# On the band gap, maximum zone-centre phonon frequency without LO shift and mean nearest-neighbour distance of crystals of space group R3m

The following table gives the calculated band gap, maximum zone-centre phonon frequency without LO shift and mean nearest-neighbour distance of 13 crystals of space group R3m. The calculations were carried out with PBEsol+D3 in SIESTA 5.4.2.

```
crystal    band gap (eV)  max. phonon at Γ, no LO shift (cm⁻¹)  mean nearest-neighbour distance (Å)
AgBiPCl             0.46                                 295.0                               2.7139
ZnCd3SeS3           1.26                                 321.7                               2.3929
SiSnC2              0.82                                 821.7                               1.9558
CdHgTeS             0.00                                 287.9                               2.5773
In2BiSb             0.00                                 176.9                               2.8415
Al2TeSe             0.90                                 459.2                               2.5512
ZnCdTe2             0.90                                 188.5                               2.6753
SiPbCS              0.46                                 966.7                               2.0394
CdZnS2              1.53                                 343.6                               2.3643
InAlSb2             0.53                                 317.8                               2.7024
GaAlAs2             0.94                                 367.4                               2.4569
GaInAs2             0.00                                 253.5                               2.5029
GaBAs2              0.47                                 643.0                               2.1802
```

At one end of the range lies SiPbCS, with a maximum zone-centre phonon frequency without LO shift of 966.7 cm⁻¹, and at the other end lies In2BiSb, with a maximum zone-centre phonon frequency without LO shift of 176.9 cm⁻¹. The mean nearest-neighbour distance tends to be smaller where the maximum zone-centre phonon frequency without LO shift is higher. The tendency does not hold for Al2TeSe and ZnCd3SeS3. Here Al2TeSe has the higher maximum zone-centre phonon frequency without LO shift (459.2 cm⁻¹, against 321.7 cm⁻¹ for ZnCd3SeS3), but its mean nearest-neighbour distance, 2.5512 Å, is larger than the 2.3929 Å found for ZnCd3SeS3. InAlSb2 and GaInAs2 constitute a further case in which the tendency is not obeyed. Despite the higher maximum zone-centre phonon frequency without LO shift of InAlSb2 (317.8 cm⁻¹, as against 253.5 cm⁻¹), the mean nearest-neighbour distance calculated for InAlSb2, 2.7024 Å, is larger than the 2.5029 Å of GaInAs2. When the 3 crystals that contain indium are taken separately, their maximum zone-centre phonon frequencies without LO shift average 249.4 cm⁻¹. The other crystals average 469.5 cm⁻¹. The band gaps obtained with PBEsol+D3 usually fall below the measured values.